## Crystals that contain carbon: density and volume per atom

The following table holds calculated values. It gives the density and volume per atom for 12 crystals that contain carbon. The calculations used PBE in the unnamed plane-wave code. The formula of each crystal gives its mean atomic mass. No calculation is involved in that value.

```json
[
  {"crystal": "C2S3", "structure": "P2_1/c", "density (g/cm³)": 1.6, "volume per atom (Å³)": 25.3, "mean atomic mass (u)": 24},
  {"crystal": "Si3C2", "structure": "P6/mmm", "density (g/cm³)": 2.0, "volume per atom (Å³)": 18.1, "mean atomic mass (u)": 22},
  {"crystal": "LiBC3", "structure": "P4mm", "density (g/cm³)": 2.5, "volume per atom (Å³)": 7.0, "mean atomic mass (u)": 11},
  {"crystal": "BC", "structure": "zinc blende", "density (g/cm³)": 2.8, "volume per atom (Å³)": 6.8, "mean atomic mass (u)": 11},
  {"crystal": "SiC", "structure": "P6/mmm", "density (g/cm³)": 3.2, "volume per atom (Å³)": 10.3, "mean atomic mass (u)": 20},
  {"crystal": "Ti4C", "structure": "P4/mmm", "density (g/cm³)": 3.3, "volume per atom (Å³)": 20.5, "mean atomic mass (u)": 41},
  {"crystal": "Na3TlC", "structure": "P4mm", "density (g/cm³)": 3.3, "volume per atom (Å³)": 28.6, "mean atomic mass (u)": 57},
  {"crystal": "Zr2Si2C", "structure": "P6/mmm", "density (g/cm³)": 3.7, "volume per atom (Å³)": 22.8, "mean atomic mass (u)": 50},
  {"crystal": "GaC2", "structure": "Pnnm", "density (g/cm³)": 4.6, "volume per atom (Å³)": 11.3, "mean atomic mass (u)": 31},
  {"crystal": "Nb2B3C", "structure": "P4/mmm", "density (g/cm³)": 5.0, "volume per atom (Å³)": 12.8, "mean atomic mass (u)": 38},
  {"crystal": "AgPtC2N2", "structure": "Immm", "density (g/cm³)": 6.7, "volume per atom (Å³)": 14.6, "mean atomic mass (u)": 59},
  {"crystal": "Pt2C3", "structure": "R-3c", "density (g/cm³)": 12.2, "volume per atom (Å³)": 11.6, "mean atomic mass (u)": 85}
]
```

Where the density is higher, the mean atomic mass is usually higher too. BC and C2S3 form an exception. BC has the higher density of the two, with 2.8 g/cm³ against 1.6 g/cm³. Its mean atomic mass, however, is lower, with 11 u against 24 u. For C2S3, the volume per atom is 25.3 Å³. For BC, it is 6.8 Å³. This gap in volume makes C2S3 less dense, even with its heavier atoms. Density is simply mean atomic mass over volume per atom.